For 9 crystals of the CdI2 type, the lattice parameter a, Fermi velocity, density and basal-plane product of resistivity and mean free path were calculated with VASP 6.6.1 at the PBEsol level and are given in the table.

| crystal | a (Å) | mean Fermi velocity (×10⁵ m/s) | density (g/cm³) | basal-plane product of resistivity and mean free path (×10⁻¹⁶ Ω m²) |
|---|---|---|---|---|
| Na2F | 3.38 | 8.21 | 1.849 | 19.2 |
| Sn2O | 3.21 | 9.19 | 7.451 | 7.7 |
| Ni2Pt | 2.63 | 2.82 | 14.087 | 4.5 |
| Cu2Ru | 2.59 | 4.34 | 10.326 | 5.3 |
| Al2Pt | 2.92 | 7.09 | 9.033 | 11.7 |
| NbW2 | 4.51 | 8.20 | 15.758 | 7.8 |
| Ta2Si | 3.29 | 4.91 | 12.568 | 13.2 |
| Sc2C | 3.29 | 2.11 | 3.207 | 11.8 |
| Hf2C | 3.25 | 3.28 | 12.730 | 11.6 |

The basal-plane product of resistivity and mean free path ranges from 4.5 ×10⁻¹⁶ Ω m² for Ni2Pt to 19.2 ×10⁻¹⁶ Ω m² for Na2F. A larger lattice parameter a usually goes together with a larger basal-plane product of resistivity and mean free path in this table. One exception is NbW2. Its lattice parameter a is larger than that of Ta2Si (4.51 Å against 3.29 Å), but its basal-plane product of resistivity and mean free path, 7.8 ×10⁻¹⁶ Ω m², is smaller than that of Ta2Si, 13.2 ×10⁻¹⁶ Ω m².